We calculated the maximum atomic spin moment and maximum gap near the Fermi level of 7 phosphorus-doped crystals that contain oxygen with PBE, using VASP. The results are given in the table. The crystal structures had been relaxed beforehand with PBEsol.

| crystal | crystal structure | defect | max. spin moment of an atom (μB) | max. gap near the Fermi level (eV) |
|---|---|---|---|---|
| Al3GaO6 | Cm | P-doped, cell of 30 atoms | 0.28 | 2.4 |
| Na3SbO3 | I-43m | P-doped, cell of 28 atoms | 0.20 | 1.5 |
| ZrO2 | P2_1/c | P-doped, cell of 24 atoms | 0.31 | 1.4 |
| GeO2 | I4_1/amd | P-doped, cell of 30 atoms | 0.40 | 0.9 |
| PbTiO3 | Pmm2 | P-doped, +0.75% biaxial strain in the (100) plane, cell of 30 atoms | 0.23 | 0.8 |
| SnO2 | I4_1/amd | P-doped, cell of 30 atoms | 0.39 | 0.5 |
| MgZn7O8 | P3m1 | P-doped, cell of 48 atoms | 0.26 | 0.3 |

The maximum gap near the Fermi level shows no clear trend with the maximum atomic spin moment. P-doped Al3GaO6 has the largest maximum gap near the Fermi level, at 2.4 eV, and P-doped MgZn7O8 the smallest, at 0.3 eV.